What follows is a table of 6 crystals of space group Cmmm that contain silicon. For each, the Fermi velocity and lattice parameter b come from calculations with PBEsol, carried out in SIESTA 5.4.2.

| crystal | mean Fermi velocity (×10⁵ m/s) | b (Å) |
|---|---|---|
| TiVSi2 | 3.33 | 4.221 |
| TiTaSi2 | 4.52 | 4.496 |
| HfSi | 5.21 | 4.628 |
| NbSi | 7.20 | 4.635 |
| TaSi | 8.43 | 4.640 |
| ZrSi | 4.69 | 4.698 |

Crystals with a higher Fermi velocity tend to have a larger lattice parameter b as well. Compare NbSi and ZrSi: the Fermi velocity is higher for NbSi (7.20 ×10⁵ m/s, against 4.69 ×10⁵ m/s), while the lattice parameter b is smaller (4.635 Å, against 4.698 Å). The highest Fermi velocity belongs to TaSi (8.43 ×10⁵ m/s), while TiVSi2 has the lowest (3.33 ×10⁵ m/s).